# Calculated mean nearest-neighbour distance and surface energy of films that contain phosphorus

Below are mean nearest-neighbour distance and surface energy of 11 films that contain phosphorus, all computed with PET-OMAD-S using UPET 0.3.1.

```
crystal          crystal structure    film  mean nearest-neighbour distance (Å)  surface energy (J/m²)
CuPN2(110)                   I-42d   9.3 Å                               1.7162                    1.6
InP(110)                 rock salt   7.8 Å                               2.6137                    0.7
Al3As2P(100)                 I-4m2   8.0 Å                               2.3921                    0.8
Ga4InAs2P3(010)                 Cm   4.0 Å                               2.3431                    0.6
SnP(100)                      I4mm  11.5 Å                               2.6025                    0.7
NbP(110)                    I4_1md   5.9 Å                               2.4613                    2.4
GaP(110)               zinc blende   9.6 Å                               2.3332                    0.9
TaNbP2(11-20)                P-6m2   8.2 Å                               2.4805                    2.5
Ga3InAs2P2(010)                 Cm   8.0 Å                               2.3851                    0.7
Li2GaPTe(110)               P4/mmm   5.0 Å                               2.5286                    0.4
Nb2AsP(100)                   Imm2   6.7 Å                               2.4782                    2.5
```

In this set, the mean nearest-neighbour distance does not follow the surface energy in any clear way. The mean nearest-neighbour distance spans from 1.7162 Å for CuPN2(110) to 2.6137 Å for InP(110).